The band gaps of selected crystals of space group F-43m that contain silicon, as calculated

For 6 crystals of space group F-43m that contain silicon, we report the band gaps as obtained from calculations with LDA, run in SIESTA 5.4.2. The geometries come from an earlier relaxation with PBEsol and were kept as they were for the present calculations. No calculation is needed for the mean atomic mass, which is obtained from the composition given by the formula.

```
crystal    band gap (eV)  mean atomic mass (u)
NbFeCoSi             0.0                 58.94
BeFeCoSi             0.0                 37.97
BeFeNiSi             0.0                 37.91
CsKSiF6              6.9                 34.90
TiNi4SiO8            0.5                 31.34
SiGeO4               4.2                 27.45
```

A higher mean atomic mass mostly goes together with a smaller band gap in this set, with some exceptions. An example that runs the other way is CsKSiF6, whose mean atomic mass of 34.90 u is higher than the 31.34 u of TiNi4SiO8, while its band gap, 6.9 eV, is larger than the 0.5 eV found for TiNi4SiO8. Not every crystal here is known to be makeable, since calculations of this kind do not settle that question, and some exist only on paper.